## Band gaps across crystals of space group P3m1

We now look at 8 crystals of space group P3m1. Their band gaps, as given below, come from revPBE calculations carried out in SIESTA 5.4.2. All structures had first been relaxed with PBEsol, and the calculations were then done on those structures. The mean atomic mass is not a calculated result. It follows directly from the chemical formula.

| crystal | band gap (eV) | mean atomic mass (u) |
|---|---|---|
| CuAgB2H8 | 2.909 | 16.76 |
| Al2SbP | 0.344 | 51.67 |
| KLuZnH6 | 1.348 | 31.72 |
| In2SbP | 0.000 | 95.59 |
| CuRu | 0.000 | 82.31 |
| In2AsN | 0.000 | 79.64 |
| Ga2SbP | 0.000 | 73.05 |
| ScAlInN3 | 1.715 | 38.13 |

- Averaged over the 3 crystals that contain antimony, the band gap is 0.115 eV, compared with 1.194 eV for the remaining crystals.
- There is a general tendency for the mean atomic mass to be lower in crystals whose band gap is larger.
- An exception appears with ScAlInN3 and KLuZnH6. The mean atomic mass of ScAlInN3 is higher (38.13 u, against 31.72 u for KLuZnH6), even though ScAlInN3 has the larger band gap (1.715 eV, against 1.348 eV).

Whether every one of these crystals can be made is not something these calculations can answer. Some exist only as calculated structures.